### Ionisation energy, surface energy, mean nearest-neighbour distance and band gap computed for a set of films with (110) faces

The values of ionisation energy, surface energy, mean nearest-neighbour distance and band gap shown here for 14 films with (110) faces were obtained from calculations with r2SCAN+D3(BJ)-ATM, run in the unnamed code.

| crystal | crystal structure | film | ionisation energy (eV) | surface energy (J/m²) | mean nearest-neighbour distance (Å) | band gap (eV) |
|---|---|---|---|---|---|---|
| BSbO4(110) | I4_1/amd | 6.7 Å | 8.4 | 1.541 | 1.590 | 2.1 |
| HfSiO4(110) | I4_1/amd | 4.7 Å | 8.2 | 1.644 | 1.720 | 4.6 |
| GeO2(110) | rutile | 9.4 Å | 8.0 | 1.429 | 1.839 | 2.1 |
| ZrO2(110) | P2_1/c | 3.6 Å | 6.7 | 1.341 | 1.983 | 4.3 |
| SnO2(110) | Pbcn | 7.3 Å | 7.6 | 1.574 | 1.997 | 2.0 |
| MoO2(110) | fluorite | 8.7 Å | 4.2 | 1.989 | 2.062 | 0.8 |
| ScInN2(110) | P4/mmm | 4.6 Å | 3.8 | 1.260 | 2.191 | 0.3 |
| Sc4InN5(110) | I4/mmm | 9.1 Å | 3.9 | 1.443 | 2.196 | 1.2 |
| AlCuSe2(110) | I-42d | 8.0 Å | 5.5 | 0.600 | 2.347 | 1.7 |
| CdGeAs2(110) | I-42d | 4.2 Å | 5.6 | 0.583 | 2.411 | 1.2 |
| InAgSe2(110) | I-42d | 6.4 Å | 5.9 | 0.445 | 2.554 | 1.8 |
| Sr2ZnAsP(110) | Cmc2_1 | 4.1 Å | 3.2 | 0.816 | 2.575 | 1.4 |
| Cs2PtBr6(110) | Fm-3m | 7.5 Å | 6.7 | 0.186 | 2.753 | 1.9 |
| Rb2Se(110) | antifluorite | 5.7 Å | 3.2 | 0.268 | 3.347 | 2.0 |

As a rule, though not without exceptions, the ionisation energy is higher for crystals whose band gap is larger. The comparison of Rb2Se(110) with CdGeAs2(110) runs against the tendency: the band gap of Rb2Se(110) is larger (2.0 eV against 1.2 eV), whereas its ionisation energy is lower (3.2 eV against 5.6 eV). The comparison of Sr2ZnAsP(110) with MoO2(110) also runs against the tendency. The band gap of Sr2ZnAsP(110) is larger (1.4 eV versus 0.8 eV), but its ionisation energy is lower (3.2 eV versus 4.2 eV). Averaged over the 6 crystals that contain oxygen, the band gap is 2.6 eV, while the remaining crystals average 1.4 eV. Among these crystals, HfSiO4(110) has the largest band gap, 4.6 eV, and ScInN2(110) has the smallest, 0.3 eV.